**Density of states near the Fermi level and change in volume per atom in point defects in crystals that contain arsenic, calculated values**

The table lists 18 point defects in crystals that contain arsenic. For each crystal it gives the density of states near the Fermi level and change in volume per atom. All values were calculated with PBEsol in VASP.

| crystal | crystal structure | defect | DOS within 0.4 eV of the Fermi level (states/eV per atom) | change in volume (%) |
|---|---|---|---|---|
| BaNi2As2 | I4/mmm | 25% P | 0.70 | −1.78 |
| GaBAsP | R3m | Si-doped, cell of 28 atoms | 0.13 | −1.24 |
| Ga4SbAs2P | R3m | 25% Si | 0.13 | −0.97 |
| LiFeAs | P4/nmm | 25% Ga | 0.62 | −0.52 |
| Fe2As | P4/nmm | Cu-doped, cell of 24 atoms | 0.99 | −0.47 |
| SrMnCoAs2 | I-4m2 | Ni-doped, cell of 25 atoms | 0.70 | −0.14 |
| Nb2AsP | Imm2 | 20% Se | 0.27 | 0.02 |
| ZrCuSiAs | P4/nmm | 12.5% Ge, +2% biaxial strain in the (001) plane | 0.19 | 0.04 |
| Ti4As3 | I-43d | Ga-doped, cell of 28 atoms | 0.73 | 0.06 |
| BaRh2As2 | I4/mmm | 10% Pt | 0.65 | 0.27 |
| Nb2AsC | P6_3/mmc | B-doped, cell of 32 atoms | 0.34 | 0.45 |
| TiNi3As4 | P-3m1 | Hf-doped, cell of 32 atoms | 0.49 | 1.09 |
| B5As2N3 | R3m | 16.7% Sn | 0.14 | 1.17 |
| AlGa2AsN2 | P3m1 | O-doped, cell of 24 atoms | 0.19 | 1.51 |
| BaFe2AsP | I4mm | Cs-doped, cell of 25 atoms | 0.77 | 1.93 |
| Ga2InSbAs2 | P3m1 | 25% Cd | 0.16 | 1.97 |
| NiAs2 | Pnnm | 12.5% Al | 0.37 | 2.99 |
| B2AsN | Pm | 16.7% Si | 0.17 | 28.31 |

The largest change in volume per atom belongs to B2AsN with 16.7% Si, with 28.31 %. The smallest belongs to BaNi2As2 with 25% P, with −1.78 %. In this table, the change in volume per atom and the density of states near the Fermi level show no clear relation. The 3 crystals that contain nitrogen have a mean change in volume per atom of 10.33 %. The remaining crystals average 0.25 %.